The table lists the change in volume per atom, gap between filled and empty levels and distance to the site's neighbours of 6 point defects in crystals that contain barium, calculated with r2SCAN in the unnamed code.

| crystal | crystal structure | defect | change in volume (%) | gap between filled and empty levels (eV) | mean distance to neighbours (Å) |
|---|---|---|---|---|---|
| BaScCuSe3 | Cmcm | 16.7% Pb | 3.772 | 0.0 | 2.79 |
| BaYAgTe3 | Cmcm | As-doped, cell of 36 atoms | -0.961 | 0.0 | 2.78 |
| BaSrCa2Sb2O | I4mm | S-doped, cell of 35 atoms | 2.998 | 1.0 | 2.72 |
| BaCuSi2P3 | P2_1/m | Al-doped, cell of 28 atoms | 0.325 | 0.0 | 2.39 |
| BaSnO3 | cubic perovskite | 4.17% S | 3.265 | 0.9 | 2.31 |
| BaZrO3 | I4/mcm | Hf-doped, cell of 40 atoms | -0.229 | 3.8 | 2.09 |

A larger gap between filled and empty levels generally goes with a smaller distance to the site's neighbours, although not in every case. The tendency does not hold for S-doped BaSrCa2Sb2O and Al-doped BaCuSi2P3. Although S-doped BaSrCa2Sb2O has a larger gap between filled and empty levels, 1.0 eV compared with 0.0 eV, its distance to the site's neighbours of 2.72 Å is larger than the 2.39 Å of Al-doped BaCuSi2P3.